### Defect formation energy and maximum gap near the Fermi level of nitrogen vacancies

The table lists the defect formation energy and maximum gap near the Fermi level of 11 nitrogen vacancies, all calculated with PBEsol in CP2K 2026.2.

\begin{tabular}{lrrrr}
\hline
crystal & crystal structure & defect & defect formation energy (eV) & max. gap near the Fermi level (eV) \\
\hline
Si5GeN8 & Pm & N vacancy (site 8 of 8), cell of 27 atoms & 5.63 & 1.46 \\
PdN2O6 & – & N vacancy, sheet, cell of 35 atoms & 2.14 & 0.92 \\
Y3Al2GaIn2N8 & Cm & N vacancy (next to 2 Al, 1 Ga and 3 Y), cell of 31 atoms & 3.39 & 0.59 \\
YSc2In2N5 & Cm & N vacancy (next to 3 In and 3 Sc), cell of 29 atoms & 2.37 & 0.54 \\
LiH2N & I-4 & N vacancy, cell of 31 atoms & 3.19 & 2.71 \\
YScAl4N6 & Cm & N vacancy (site 2 of 4), cell of 35 atoms & 4.67 & 1.85 \\
TaNbAl2N4O2 & P1 & N vacancy (site 1 of 4), cell of 29 atoms & 4.40 & 1.51 \\
Sc2InN3 & P-3m1 & N vacancy (next to 3 In and 3 Sc), cell of 23 atoms & 2.42 & 0.61 \\
SiGe2Sn3N8 & Pm & N vacancy (site 2 of 8), cell of 27 atoms & 0.80 & 0.57 \\
Si3N4 & P6\_3/m & N vacancy (site 2 of 2), cell of 27 atoms & 5.83 & 2.24 \\
ScAl2GaN4 & Pm & N vacancy (next to 1 Al, 1 Ga and 2 Sc), cell of 31 atoms & 3.54 & 1.33 \\
\hline
\end{tabular}

The highest defect formation energy belongs to the N vacancy in Si3N4, at 5.83 eV, and the lowest defect formation energy to the N vacancy in SiGe2Sn3N8, at 0.80 eV. On the whole, the crystals with a larger maximum gap near the Fermi level are also the ones with a higher defect formation energy. The N vacancy in LiH2N breaks this: its maximum gap near the Fermi level is larger than that of the N vacancy in Si5GeN8, 2.71 eV against 1.46 eV, yet its defect formation energy is lower, 3.19 eV against 5.63 eV. A further case that does not fit is the N vacancy in PdN2O6 against the N vacancy in Y3Al2GaIn2N8. Here the N vacancy in PdN2O6 has the larger maximum gap near the Fermi level, 0.92 eV to 0.59 eV, but its defect formation energy is lower, 2.14 eV to 3.39 eV.